## Crystals of space group I-42m, band gaps

Here are 7 crystals of space group I-42m. Their band gaps were calculated with HISS in the unnamed plane-wave code. The crystal structures used here were relaxed with r2SCAN first. Mean atomic masses are from the formulas, not from the runs.

| crystal | band gap (eV) | mean atomic mass (u) |
|---|---|---|
| Cu3SbTe4 | 0.00 | 103 |
| CdAg2SnSe4 | 1.07 | 95 |
| CdAg2SiSe4 | 1.78 | 84 |
| BeAl2SiAs4 | 2.11 | 49 |
| KMg2InS4 | 3.92 | 41 |
| BeAl2SiP4 | 2.35 | 27 |
| BeAl2SiN4 | 5.45 | 18 |

Crystals with a larger band gap mostly have a lower mean atomic mass. KMg2InS4 and BeAl2SiP4 go against this: KMg2InS4 has the larger band gap (3.92 eV vs 2.35 eV), yet its mean atomic mass is higher (41 u vs 27 u). For the 3 entries that contain beryllium, the band gap averages 3.30 eV. The remaining ones average 1.69 eV. BeAl2SiN4 has the largest band gap (5.45 eV), Cu3SbTe4 the smallest (0.00 eV). The band gap drops steadily down the group: BeAl2SiN4 5.45 eV, BeAl2SiP4 2.35 eV, BeAl2SiAs4 2.11 eV.